### Lattice parameter a and density of crystals of space group I-4m2 that contain nitrogen, as calculated

For 6 crystals of space group I-4m2 that contain nitrogen we calculated the lattice parameter a and density with HSE06 in the unnamed plane-wave code, and the table collects the results.

| crystal | a (Å) | density (g/cm³) |
|---|---|---|
| Hf4CN2 | 4.5460 | 13.2 |
| Nb4CN2 | 4.3852 | 8.2 |
| Zr4CN2 | 4.5904 | 6.9 |
| Ga3As2N | 3.7576 | 5.6 |
| Ti4CN2 | 4.2120 | 5.1 |
| AlGaPN | 4.6829 | 4.6 |

In this table there is no clear connection between the lattice parameter a and the density.